Below you find the band gap, density and volume per atom of 9 crystals of space group R3m that contain tellurium. None of these values were measured. They were calculated with HSE06 in the unnamed code. The average atomic mass is given for reference. It follows from the formula of each crystal.

```
crystal,band gap (eV),mean atomic mass (u),density (g/cm³),volume per atom (Å³)
CuGeAsTe,0.00,84.67,5.712,24.6
Zn5Te2Se3,1.47,81.90,5.342,25.5
ZnBeTe2,2.56,82.40,5.341,25.6
Mg2Zn3TeSe4,1.53,68.82,4.450,25.7
GaCdSbTe,0.57,107.87,5.611,31.9
AlCdSbTe,1.70,97.19,5.048,32.0
SnTe,0.51,123.16,6.230,32.8
GaCdBiTe,0.00,129.68,6.402,33.6
MgCd4Te5,1.72,111.19,5.272,35.0
```

The table contains 3 crystals that contain zinc. For these, the mean band gap comes to 1.85 eV. For all others it comes to 0.75 eV. A pattern appears when we sort by band gap. As the band gap becomes larger, the density mostly becomes lower. Some crystals may break the pattern. Here is one exception. The band gap of ZnBeTe2 is 2.56 eV, and that of Mg2Zn3TeSe4 is 1.53 eV. So ZnBeTe2 has the larger band gap. But the density of ZnBeTe2 is higher: 5.341 g/cm³, compared with 4.450 g/cm³ for Mg2Zn3TeSe4.